## Crystals that contain scandium: maximum zone-centre phonon frequency without LO shift, minimum optical phonon frequency, band gap and formation energy

This table holds maximum zone-centre phonon frequency without LO shift, minimum optical phonon frequency, band gap and formation energy for 10 crystals that contain scandium, each obtained from PBE calculations run in the unnamed code.

```
crystal                    max. phonon at Γ, no LO shift (cm⁻¹)  min. optical phonon at Γ (cm⁻¹)  band gap (eV)  formation energy (eV/atom)
YSc2N3 (P-3m1)                                              604                            143.4          0.000                      -1.784
ScB3O6 (C2)                                                1482                            141.2          4.226                      -2.686
La2ScAlO6 (R3)                                              603                            113.8          3.980                      -3.155
BaSc4Si3 (P4/mmm)                                           331                             92.1          0.000                      -0.512
ScIrSi3 (I4mm)                                              443                             90.6          0.000                      -0.623
Sc3In2N5 (R-3m)                                             605                             79.6          1.218                      -0.970
Sc3AlN4 (P4/mmm)                                            733                            -65.7          0.157                      -1.632
Y2ScGaN4 (I4/mmm)                                           545                           -216.7          0.000                      -1.153
ScAlO3 (cubic perovskite)                                   837                           -263.7          1.443                      -2.823
ScBN2 (R-3m)                                                724                           -764.5          0.000                      -0.190
```

As a rule, the entries with higher formation energies show smaller band gaps. Compare Sc3In2N5 with YSc2N3: formation energy -0.970 eV/atom and -1.784 eV/atom, band gap 1.218 eV and 0.000 eV. Here the higher formation energy comes with the larger band gap. The 3 crystals that contain oxygen have a mean band gap of 3.216 eV, the others one of 0.196 eV.

Phonon table: negative frequencies stand for imaginary ones. Where they appear, the structure is not stable in this arrangement.